Here we have 10 films that contain tantalum, and for each one the table lists the band gap, surface energy, mean nearest-neighbour distance and electron affinity, which we calculated with PBEsol in the unnamed plane-wave code.

| crystal | crystal structure | film | band gap (eV) | surface energy (J/m²) | mean nearest-neighbour distance (Å) | electron affinity (eV) |
|---|---|---|---|---|---|---|
| TaBO4(100) | I4_1/amd | 9.3 Å | 3.00 | 1.3 | 1.5587 | 4.293 |
| LaTaSiGeO8(100) | I-4m2 | 3.5 Å | 2.00 | 0.9 | 1.7739 | 4.750 |
| TaCrO4(100) | Pmn2_1 | 6.1 Å | 0.39 | 1.2 | 1.8201 | 4.780 |
| TaNbO5(010) | P2_1/m | 3.8 Å | 2.78 | 0.6 | 1.8479 | 3.991 |
| TaGaO4(010) | P2/c | 16.7 Å | 3.29 | 1.4 | 1.9088 | 4.311 |
| Ta2O5(010) | Pmmn | 6.5 Å | 1.93 | 0.8 | 1.9236 | 3.721 |
| TaInO4(001) | P2/c | 10.3 Å | 2.76 | 1.4 | 1.9374 | 4.010 |
| ScZrTaO6(100) | P4_2nm | 7.2 Å | 3.34 | 1.2 | 1.9543 | 4.271 |
| LaTaO4(100) | I-4m2 | 4.0 Å | 4.15 | 0.5 | 1.9673 | 2.474 |
| Sr2TaGaO6(100) | I4/m | 11.1 Å | 3.30 | 1.3 | 2.0293 | 2.640 |

Among these crystals, TaCrO4(100) has the largest electron affinity, 4.780 eV, while LaTaO4(100) has the smallest, 2.474 eV. Now compare mean nearest-neighbour distance with electron affinity: crystals with a larger mean nearest-neighbour distance mostly have a smaller electron affinity. Not every crystal fits, though. TaCrO4(100) has a mean nearest-neighbour distance of 1.8201 Å against 1.5587 Å for TaBO4(100), but its electron affinity, at 4.780 eV, is larger than the 4.293 eV of TaBO4(100). Another case of the same kind is ScZrTaO6(100) next to TaNbO5(010). Here ScZrTaO6(100) sits at 1.9543 Å in mean nearest-neighbour distance and TaNbO5(010) at 1.8479 Å, so ScZrTaO6(100) is the one whose mean nearest-neighbour distance is larger. Even so, ScZrTaO6(100) has an electron affinity of 4.271 eV, which is larger than the 3.991 eV of TaNbO5(010). If you look at ScZrTaO6(100) and LaTaO4(100), the mean nearest-neighbour distance is close, 1.9543 Å versus 1.9673 Å, but the electron affinity is 4.271 eV versus 2.474 eV, which is a clear difference.